Minimum direct gap, electron affinity and ionisation energy across a set of films with (010) faces

The table summarizes SCAN results from VASP 6.6.1 for the minimum direct gap, electron affinity and ionisation energy of 12 films with (010) faces. The geometries were taken from an earlier relaxation carried out with r2SCAN.

```json
[
  {"crystal": "V2CdO6(010)", "crystal structure": "C2/m", "film": "3.6 Å", "minimum direct gap (eV)": 2.9, "electron affinity (eV)": 4.760, "ionisation energy (eV)": 7.63},
  {"crystal": "Ag2SO4(010)", "crystal structure": "Fddd", "film": "14.2 Å", "minimum direct gap (eV)": 1.8, "electron affinity (eV)": 4.807, "ionisation energy (eV)": 6.39},
  {"crystal": "RbAuI3(010)", "crystal structure": "C2/m", "film": "11.8 Å", "minimum direct gap (eV)": 1.1, "electron affinity (eV)": 5.042, "ionisation energy (eV)": 6.16},
  {"crystal": "Ge2SnN4(010)", "crystal structure": "P2_1/m", "film": "4.8 Å", "minimum direct gap (eV)": 0.3, "electron affinity (eV)": 5.867, "ionisation energy (eV)": 6.12},
  {"crystal": "Cd3SeS2(010)", "crystal structure": "Imm2", "film": "12.6 Å", "minimum direct gap (eV)": 1.6, "electron affinity (eV)": 4.442, "ionisation energy (eV)": 6.05},
  {"crystal": "Al2SiGeO7(010)", "crystal structure": "Cm", "film": "3.9 Å", "minimum direct gap (eV)": 1.7, "electron affinity (eV)": 4.249, "ionisation energy (eV)": 5.98},
  {"crystal": "Ta2O5(010)", "crystal structure": "Cmmm", "film": "13.1 Å", "minimum direct gap (eV)": 2.4, "electron affinity (eV)": 4.591, "ionisation energy (eV)": 5.91},
  {"crystal": "Ag4TeSe(010)", "crystal structure": "Pc", "film": "4.3 Å", "minimum direct gap (eV)": 1.6, "electron affinity (eV)": 3.705, "ionisation energy (eV)": 5.24},
  {"crystal": "MgZnO2(010)", "crystal structure": "Pmc2_1", "film": "16.8 Å", "minimum direct gap (eV)": 2.1, "electron affinity (eV)": 3.149, "ionisation energy (eV)": 5.22},
  {"crystal": "AlIn2As2P(010)", "crystal structure": "Imm2", "film": "6.2 Å", "minimum direct gap (eV)": 1.2, "electron affinity (eV)": 4.438, "ionisation energy (eV)": 5.22},
  {"crystal": "Si3Ge(010)", "crystal structure": "Pmc2_1", "film": "20.1 Å, H-capped", "minimum direct gap (eV)": 0.8, "electron affinity (eV)": 3.721, "ionisation energy (eV)": 4.51},
  {"crystal": "Sn2Pb3S5(010)", "crystal structure": "C2/m", "film": "11.7 Å", "minimum direct gap (eV)": 1.5, "electron affinity (eV)": 3.069, "ionisation energy (eV)": 4.51}
]
```

The electron affinity and the ionisation energy tend to rise together, with a larger electron affinity generally accompanied by a higher ionisation energy. Ge2SnN4(010) does not fit this tendency: its electron affinity is larger than that of V2CdO6(010) (5.867 eV against 4.760 eV), yet its ionisation energy is lower (6.12 eV against 7.63 eV).